Density of states near the Fermi level and work function of films with (001) faces: calculated values

Below, 11 films with (001) faces are listed together with their density of states near the Fermi level and work function, which were obtained from r2SCAN+rVV10 calculations in VASP 6.6.1. Prior to these calculations, all structures were relaxed with r2SCAN.

```
crystal           crystal structure    film  DOS within 0.2 eV of the Fermi level (states/eV per atom)  work function (eV)
YbSi(001)                      Cmcm   5.8 Å                                                        1.1                3.59
ZrSi(001)                      Pnma  10.6 Å                                                        0.6                3.96
HfSi(001)                      Pnma  10.4 Å                                                        0.6                4.14
TiTa2Si3Ge3(001)                 C2  13.3 Å                                                        0.6                4.33
HfTa2Ge6(001)                  C222  20.5 Å                                                        0.4                4.33
CoWP(001)                      Pnma  13.4 Å                                                        0.6                4.39
TiSi2(001)                     Cmcm   7.1 Å                                                        0.4                4.58
NiSi(001)                     P2_13   4.5 Å                                                        0.4                4.85
NiRuMo(001)                    C2/m  12.0 Å                                                        1.0                4.92
TiIrSi2(001)                 P2_1/m  12.0 Å                                                        0.5                5.04
RhRu(001)                      C2/m  16.5 Å                                                        1.2                5.09
```

No consistent trend of the density of states near the Fermi level with the work function could be identified in the table. The work function ranges from 3.59 eV for YbSi(001) to 5.09 eV for RhRu(001). For TiIrSi2(001) and RhRu(001), the work functions of 5.04 eV and 5.09 eV are close, whereas the densities of states near the Fermi level, 0.5 states/eV per atom and 1.2 states/eV per atom, are not.